Sheets that contain hydrogen: calculated minimum direct gap, ionisation energy and energy above the bulk

What follows is a table of 13 sheets that contain hydrogen with their minimum direct gap, ionisation energy and energy above the bulk. None of the values is measured. All were calculated at the rev-vdW-DF2 level using VASP 6.6.1.

```
crystal           form  minimum direct gap (eV)  ionisation energy (eV)  energy above the bulk (J/m²)
As3H5O10      2 layers                      3.2                    7.66                         0.599
MoSiH4N2      2 layers                      2.0                    6.48                         0.236
SnPHO3        2 layers                      4.0                    6.19                         0.298
PbHClO        2 layers                      2.9                    6.10                         0.449
AlHO2         3 layers                      4.1                    5.78                         0.975
ScHO2         2 layers                      3.9                    5.47                         0.800
SiH           5 layers                      2.1                    5.33                         0.203
LiHO      single layer                      3.7                    5.26                         0.242
GeH           3 layers                      0.8                    5.07                         0.172
Si3H      single layer                      1.4                    4.82                         0.214
MgH2O2        3 layers                      3.1                    4.59                         0.484
ZnCdH4O4  single layer                      2.1                    4.36                         0.480
Mg2H2O3   single layer                      2.4                    3.97                         0.389
```

Of all the crystals listed, AlHO2 has the highest energy above the bulk (0.975 J/m²) and GeH the lowest (0.172 J/m²). There is a tendency here: where the energy above the bulk is higher, the minimum direct gap is mostly larger as well. MgH2O2 does not fit this tendency: its energy above the bulk is higher than that of SnPHO3 (0.484 J/m² against 0.298 J/m²), yet its minimum direct gap is smaller (3.1 eV against 4.0 eV). Grouping by whether they contain oxygen, we find a mean energy above the bulk of 0.524 J/m² for the 9 that do and 0.206 J/m² for those that do not.